Results table: band gaps of crystals that contain sulfur

The table below lists the band gaps of 15 crystals that contain sulfur, calculated with LDA+SOC in GPAW 26.7.0. Relaxation of the crystal structures had been carried out with r2SCAN beforehand. Mean atomic masses were derived from the formulas, not obtained from the calculations.

<table>
<tr><th>crystal</th><th>structure</th><th>mean atomic mass (u)</th><th>band gap (eV)</th></tr>
<tr><td>Cd3TeSeS</td><td>P3m1</td><td>95.98</td><td>0.00</td></tr>
<tr><td>Ag2S</td><td>P4_32_12</td><td>82.60</td><td>0.00</td></tr>
<tr><td>ZnCd3S4</td><td>P3m1</td><td>66.36</td><td>0.94</td></tr>
<tr><td>Ga2CuAuS4</td><td>I-4</td><td>66.03</td><td>0.30</td></tr>
<tr><td>Ba2TiSnS6</td><td>P4mm</td><td>63.36</td><td>0.00</td></tr>
<tr><td>AgGaS2</td><td>I-42d</td><td>60.43</td><td>0.87</td></tr>
<tr><td>Al2CuAuS4</td><td>I-4</td><td>55.34</td><td>1.12</td></tr>
<tr><td>Cu2ZnSnS4</td><td>I-42m</td><td>54.93</td><td>0.00</td></tr>
<tr><td>Cu2S</td><td>P4_32_12</td><td>53.05</td><td>0.51</td></tr>
<tr><td>Al2Cu2TeS3</td><td>C2</td><td>50.60</td><td>1.13</td></tr>
<tr><td>Na6B2Se5S</td><td>P1</td><td>41.89</td><td>1.97</td></tr>
<tr><td>KMg2InS4</td><td>I-42m</td><td>41.35</td><td>2.10</td></tr>
<tr><td>Na3BSe2S</td><td>Cc</td><td>38.54</td><td>2.07</td></tr>
<tr><td>LiMg2InS4</td><td>I-42m</td><td>37.33</td><td>2.49</td></tr>
<tr><td>Na3BSeS2</td><td>C2/c</td><td>31.84</td><td>2.22</td></tr>
</table>

- Al2CuAuS4 and Cu2ZnSnS4 have nearly the same mean atomic mass (55.34 u and 54.93 u) but clearly different band gaps (1.12 eV and 0.00 eV).
- As a general tendency, a higher mean atomic mass goes with a smaller band gap in this table.
- Against the tendency, ZnCd3S4 shows a higher mean atomic mass than Cu2ZnSnS4 (66.36 u vs. 54.93 u), while its band gap is larger (0.94 eV vs. 0.00 eV).
- For the 3 entries that contain sodium, the mean band gap comes to 2.09 eV. For the rest it is 0.79 eV.